Calculated surface energy, work function and density of states near the Fermi level are tabulated for 8 films that contain silver. Calculations were done with PBE in GPAW.

| crystal | crystal structure | film | surface energy (J/m²) | work function (eV) | DOS within 0.2 eV of the Fermi level (states/eV per atom) |
|---|---|---|---|---|---|
| Li2AgSn(110) | Heusler | 9.2 Å | 0.531 | 3.561 | 0.391 |
| Cs2AgF4(001) | I4/mmm | 22.2 Å | 0.062 | 4.170 | 0.456 |
| Cu2AgSn(100) | Ama2 | 4.4 Å | 0.748 | 4.298 | 0.463 |
| SrAg2(110) | Imma | 8.2 Å | 0.689 | 3.247 | 0.491 |
| CuAgS2(010) | P2_1/c | 7.2 Å | 0.501 | 5.214 | 0.567 |
| Ni3Ag2Sn2(001) | C2/m | 15.2 Å | 1.005 | 4.237 | 0.690 |
| AgIrRu2(110) | Pmmm | 4.5 Å | 1.711 | 4.954 | 1.322 |
| AlAgRhRu(110) | F-43m | 8.7 Å | 1.524 | 4.617 | 1.452 |

A higher surface energy mostly goes with a higher density of states near the Fermi level here. Against this trend, the density of states near the Fermi level of Cu2AgSn(100) (0.463 states/eV per atom) is lower than that of CuAgS2(010) (0.567 states/eV per atom), even though the surface energy of Cu2AgSn(100) (0.748 J/m²) is higher than that of CuAgS2(010) (0.501 J/m²). AgIrRu2(110) has the highest surface energy in the table, at 1.711 J/m². Cs2AgF4(001) has the lowest, at 0.062 J/m².